Calculated net spin moment per atom, work function and density of states near the Fermi level of films that contain iron

This entry collects 10 films that contain iron. For each one, the net spin moment per atom, work function and density of states near the Fermi level were calculated with r2SCAN, and the runs were done in VASP 6.6.1. The crystal structures were relaxed beforehand with PBEsol, a different method from the one used for the values here.

| crystal | crystal structure | film | net moment per atom (μB) | work function (eV) | DOS within 0.2 eV of the Fermi level (states/eV per atom) |
|---|---|---|---|---|---|
| Fe2Co(001) | Fmmm | 17.8 Å | 2.406 | 4.98 | 0.508 |
| FeCo(100) | Cmmm | 5.6 Å | 2.452 | 3.91 | 0.591 |
| Fe3Co(010) | Immm | 7.9 Å | 2.526 | 4.91 | 0.622 |
| FeNi(11-20) | WC type | 6.2 Å | 1.864 | 4.16 | 0.666 |
| Mn2Fe2Co(100) | C2/m | 11.5 Å | 2.396 | 4.10 | 0.818 |
| GaFe3(0001) | P6_3/mmc | 4.1 Å | 1.986 | 4.80 | 0.829 |
| FeNi2Pd2Pt(100) | C2 | 8.7 Å | 0.967 | 5.01 | 0.832 |
| FeCo8(100) | I4/mmm | 11.1 Å | 1.916 | 4.49 | 0.868 |
| Fe2Ni5(100) | C2/m | 10.0 Å | 1.341 | 4.65 | 0.924 |
| FeNi4(100) | – | 7 Å, Ni at the surface | 1.161 | 4.68 | 1.094 |

Of all entries, Fe3Co(010) has the largest net spin moment per atom (2.526 μB) and FeNi2Pd2Pt(100) has the smallest net spin moment per atom (0.967 μB). Looking down the table, you will see that a smaller net spin moment per atom mostly comes with a higher density of states near the Fermi level, although not in every case. The trend does not hold for Fe3Co(010) compared with Fe2Co(001). Although Fe3Co(010) has the higher density of states near the Fermi level, 0.622 states/eV per atom against 0.508 states/eV per atom, its net spin moment per atom of 2.526 μB is larger than the 2.406 μB of Fe2Co(001). The 4 crystals that contain nickel have a mean net spin moment per atom of 1.333 μB. The others average 2.280 μB.